### Crystals that contain copper, with calculated net spin moments per atom

Calculations with LDA in CP2K gave the net spin moments per atom of the 8 crystals that contain copper listed here. Unlike the other columns, the mean atomic mass was derived from the formula rather than calculated.

| crystal | structure | net moment per atom (μB) | mean atomic mass (u) |
|---|---|---|---|
| Cr2AlCuTe6 | R3 | 0.5 | 96.0 |
| FeCuTeSe | Pmm2 | 0.8 | 81.5 |
| CoCu | WC type | 0.8 | 61.2 |
| NiCu | CsCl type | 0.1 | 61.1 |
| MnNi2Cu | Cmmm | 0.0 | 59.0 |
| TiCu | CsCl type | 0.4 | 55.7 |
| InCuSnO4 | Imma | 0.0 | 51.6 |
| Mg4CdCuO6 | P2/m | 0.1 | 30.8 |

The crystals with the higher mean atomic mass generally also had the larger net spin moment per atom. An exception was MnNi2Cu: its mean atomic mass of 59.0 u was higher than the 30.8 u of Mg4CdCuO6, yet its net spin moment per atom, 0.0 μB, was smaller than that of Mg4CdCuO6, 0.1 μB. CoCu and NiCu had nearly the same mean atomic mass, 61.2 u and 61.1 u, but clearly different values of net spin moment per atom, 0.8 μB and 0.1 μB.

These calculations gave no evidence on whether all the crystals can be made, and some are known only on paper.